# Computed band gap, density and volume per atom of crystals that contain selenium

For 11 crystals that contain selenium, the band gap, density and volume per atom were obtained from PBEsol calculations carried out in Quantum ESPRESSO 7.5, and the results are compiled below.

```
crystal              band gap (eV)  density (g/cm³)  volume per atom (Å³)
Cr3PtTe3Se (P3m1)             0.00              8.3                20.250
SnPb4Se5 (I4/mmm)             0.00              8.0                27.887
Hf3Nb2Se10 (I4/mmm)           0.00              7.7                21.827
ZnCoSeO (P3m1)                0.00              5.8                15.621
Cd4TeSe3 (Cm)                 0.26              5.7                29.672
AlAgSe2 (R-3m)                0.89              5.4                22.660
BeSe (NiAs type)              0.44              5.1                14.430
Zn2Cd3Se2S3 (R3m)             1.02              5.0                23.794
SiSe2 (P3_121)                1.43              4.2                24.693
KLiSe2 (P6_3/mmc)             0.17              3.2                26.860
Na2MgSe2 (P-4m2)              2.21              2.7                27.912
```

A larger band gap is generally accompanied by a lower density, although the trend is not strict. One counterexample is found in AlAgSe2, whose band gap is larger than that of KLiSe2 (0.89 eV against 0.17 eV) while its density is higher (5.4 g/cm³ against 3.2 g/cm³).